### Crystals that contain oxygen: minimum direct gaps

This table holds calculated minimum direct gaps for 11 crystals that contain oxygen. The method was PW91, and the program was FLEUR MaX-R8.1. All calculations use structures relaxed with PBE. The mean atomic mass is not a calculated result but follows from the formula.

| crystal | structure | mean atomic mass (u) | minimum direct gap (eV) |
|---|---|---|---|
| Ga2MoO6 | P4_2/mnm | 37 | 0.6 |
| Li2TaNbO6 | R3 | 38 | 3.6 |
| InHO | Fddd | 44 | 2.3 |
| LiTaO3 | R-3 | 47 | 4.5 |
| GaAgO2 | P6_3/mmc | 52 | 1.7 |
| LuAl2BiO6 | R32 | 53 | 2.6 |
| Ba2TiSnO6 | Fm-3m | 54 | 2.7 |
| Ba2YNbO6 | Fm-3m | 55 | 3.0 |
| La3Ge2N3O4 | Immm | 56 | 0.7 |
| Sr2HfSnO6 | P4/mmm | 57 | 2.8 |
| LaLu2BiO6 | Pm | 79 | 3.3 |

Across these crystals, minimum direct gap and mean atomic mass appear unrelated. Minimum direct gap ranges from 0.6 eV for Ga2MoO6 to 4.5 eV for LiTaO3.